Calculations with revPBE, carried out in Elk 10.4.9, give the densities of states near the Fermi level of the 9 crystals of two elements listed below. Prior to the calculations reported here, each structure was relaxed with PBEsol. No calculation is needed for the mean atomic mass, which is given by the formula.

```
crystal,structure,DOS within 0.2 eV of the Fermi level (states/eV per atom),mean atomic mass (u)
AuPt,R-3m,0.573,196.03
InAs,rock salt,0.567,94.87
AlNi,CsCl type,0.416,42.84
Al2Ir,P4/mmm,0.315,82.06
AuPt,WC type,0.496,196.03
NbC,zinc blende,0.487,52.46
WN,WC type,0.500,98.92
Re3Mo,Pmm2,1.042,163.65
AuPt,CsCl type,0.710,196.03
```

Re3Mo has the highest density of states near the Fermi level in the table, 1.042 states/eV per atom, and Al2Ir the lowest density of states near the Fermi level, 0.315 states/eV per atom. Where the mean atomic mass is higher, the density of states near the Fermi level is mostly higher too. Compared with Re3Mo, AuPt (R-3m) has the higher mean atomic mass (196.03 u against 163.65 u). Even so, its density of states near the Fermi level is lower: 0.573 states/eV per atom against 1.042 states/eV per atom.